**Static permittivity and mean nearest-neighbour distance for a set of crystals of space group Cm that contain sulfur**

The following values of static permittivity and mean nearest-neighbour distance were computed for 9 crystals of space group Cm that contain sulfur. All calculations were performed with r2SCAN in the unnamed code. Whether all of these crystals can actually be made is not shown by calculations of this kind, and some exist only on paper.

```json
[
  {"crystal": "Na3Y3Se5S", "static relative permittivity": 12.8, "mean nearest-neighbour distance (Å)": 2.8617},
  {"crystal": "Mg2ZnHgTe3S", "static relative permittivity": 11.2, "mean nearest-neighbour distance (Å)": 2.5391},
  {"crystal": "GaCd2AgSeS3", "static relative permittivity": 9.5, "mean nearest-neighbour distance (Å)": 2.4001},
  {"crystal": "Zn3CdSeS3", "static relative permittivity": 8.9, "mean nearest-neighbour distance (Å)": 2.3692},
  {"crystal": "MgCdTeS", "static relative permittivity": 8.6, "mean nearest-neighbour distance (Å)": 2.5709},
  {"crystal": "Ga4Te2SeS3", "static relative permittivity": 8.5, "mean nearest-neighbour distance (Å)": 2.3687},
  {"crystal": "Zn2AlAgSeS3", "static relative permittivity": 8.5, "mean nearest-neighbour distance (Å)": 2.3299},
  {"crystal": "CuAg2SeC3S2N3", "static relative permittivity": 6.2, "mean nearest-neighbour distance (Å)": 1.5334},
  {"crystal": "CuAg2C3S3N3", "static relative permittivity": 6.2, "mean nearest-neighbour distance (Å)": 1.5190}
]
```

The static permittivity and the mean nearest-neighbour distance are seen to rise together in most cases, so that crystals with a higher static permittivity tend to show a larger mean nearest-neighbour distance. The trend does not hold for GaCd2AgSeS3 and MgCdTeS: although GaCd2AgSeS3 has the higher static permittivity of the two (9.5 against 8.6), its mean nearest-neighbour distance of 2.4001 Å is smaller than the 2.5709 Å of MgCdTeS. The largest mean nearest-neighbour distance in the table is found for Na3Y3Se5S, at 2.8617 Å, and the smallest mean nearest-neighbour distance for CuAg2C3S3N3, at 1.5190 Å.